### Calculated volume per atom, density and formation energy for crystals of four elements

Calculated volume per atom, density and formation energy for 10 crystals of four elements (PBEsol, GPAW 26.7.0). The mean atomic mass is not a calculated result but follows from the formula.

| crystal | mean atomic mass (u) | volume per atom (Å³) | density (g/cm³) | formation energy (eV/atom) |
|---|---|---|---|---|
| LuNi2B2C (I4/mmm) | 54.3 | 10.3 | 8.78 | -0.534 |
| ZrHfAl2Pd2 (P-62m) | 89.4 | 17.2 | 8.62 | -0.770 |
| Al5Ni2Cu2Ir (Cm) | 57.2 | 13.6 | 6.97 | -0.487 |
| Cd4Hg2Se5S (P3m1) | 106.5 | 27.8 | 6.37 | -0.459 |
| KBa2Nb3O9 (P-3m1) | 49.1 | 13.2 | 6.16 | -2.875 |
| Rb2GaAuH6 (Fm-3m) | 44.4 | 12.7 | 5.79 | -0.074 |
| Ti2NbVO8 (Cm) | 30.6 | 12.2 | 4.17 | -2.792 |
| CaMgCo4S8 (F-43m) | 39.8 | 17.0 | 3.88 | -0.741 |
| AlGaTeS2 (Imm2) | 57.7 | 25.2 | 3.80 | -0.713 |
| CsRbGe2Cl6 (Pm) | 57.6 | 31.2 | 3.07 | -1.384 |

The largest volume per atom in the table is that of CsRbGe2Cl6 (31.2 Å³), the smallest that of LuNi2B2C (10.3 Å³). Where the mean atomic mass is higher, the volume per atom tends to be larger as well. The trend fails for LuNi2B2C and CaMgCo4S8. Although the mean atomic mass of LuNi2B2C is higher (54.3 u, against 39.8 u), its volume per atom is smaller, at 10.3 Å³ against 17.0 Å³. The 3 crystals that contain sulfur have a mean volume per atom of 23.3 Å³, the others one of 15.8 Å³. The mean atomic mass hardly differs between Al5Ni2Cu2Ir (57.2 u) and CsRbGe2Cl6 (57.6 u), yet the volume per atom does: 13.6 Å³ against 31.2 Å³.